**Crystals that contain cobalt: volume per atom and elastic constant C44**

Calculated values of volume per atom and elastic constant C44 follow for 8 crystals that contain cobalt. Method: MACE-MPA-0. Program: MACE. The calculations do not give the mean atomic mass. The formula fixes it.

| crystal | structure | volume per atom (Å³) | C44 (GPa) | mean atomic mass (u) |
|---|---|---|---|---|
| Co2RhMo | P4/mmm | 12.703 | 166 | 79.18 |
| CoNiRu | I4mm | 12.018 | 149 | 72.90 |
| AlCoCuIr | F-43m | 12.767 | 117 | 85.42 |
| FeCoNiPt | P4mm | 12.812 | 105 | 92.14 |
| TiCo4W | F-43m | 12.216 | 90 | 77.91 |
| HfTa2NbCo6Ge2 | P3m1 | 13.376 | 65 | 94.35 |
| TaAl2Co | I-4m2 | 14.539 | 50 | 73.46 |
| Co5Ru2Si2Ge2 | P3m1 | 12.834 | 45 | 63.48 |

Crystals with a larger volume per atom mostly have a lower elastic constant C44. AlCoCuIr and TiCo4W do not fit. With 12.767 Å³ against 12.216 Å³, AlCoCuIr has the larger volume per atom. Its elastic constant C44, 117 GPa, is nonetheless higher than that of TiCo4W, 90 GPa. The elastic constant C44 of Co2RhMo is the highest in the set (166 GPa). The elastic constant C44 of Co5Ru2Si2Ge2 is the lowest (45 GPa). Co2RhMo and AlCoCuIr have nearly the same volume per atom (12.703 Å³ and 12.767 Å³). Their elastic constant C44 differs clearly: 166 GPa against 117 GPa.